### Computed volume per atom and minimum optical phonon frequency of crystals of two elements

Here you find 13 crystals of two elements. For each of them, the volume per atom and minimum optical phonon frequency were calculated with vdW-DF-C09 in SIESTA, and the table shows the results.

```
crystal             volume per atom (Å³)  min. optical phonon at Γ (cm⁻¹)
CaH2 (fluorite)                     13.0                            684.0
TiGe (NiAs type)                    17.7                            168.9
TaIr3 (Cu3Au type)                  14.7                            129.7
NaN3 (R-3m)                         14.3                            127.6
CoSe (NiAs type)                    14.6                            100.0
CdAu3 (Cu3Au type)                  17.8                             89.7
InN (wurtzite)                      16.0                             76.1
BaAl4 (I4/mmm)                      23.2                             75.4
Si3Sn (P3m1)                        23.8                             60.8
Si3Pb (P3m1)                        24.8                             45.5
WS2 (P6_3/mmc)                      17.4                             31.0
WSe2 (P6_3/mmc)                     20.3                             29.0
InTe (I4/mcm)                       31.6                             12.4
```

Of all crystals in the table, CaH2 has the highest minimum optical phonon frequency (684.0 cm⁻¹), and InTe has the lowest minimum optical phonon frequency (12.4 cm⁻¹). If you compare the minimum optical phonon frequency and the volume per atom column, you will see that a higher minimum optical phonon frequency mostly goes with a smaller volume per atom. TiGe and CoSe go against this tendency. The minimum optical phonon frequency is 168.9 cm⁻¹ for TiGe and 100.0 cm⁻¹ for CoSe, so it is higher for TiGe, but the volume per atom of TiGe is larger: 17.7 Å³ compared with 14.6 Å³. Likewise, BaAl4 has a higher minimum optical phonon frequency than WS2 (75.4 cm⁻¹ and 31.0 cm⁻¹), although the volume per atom of BaAl4, 23.2 Å³, is larger than the 17.4 Å³ found for WS2.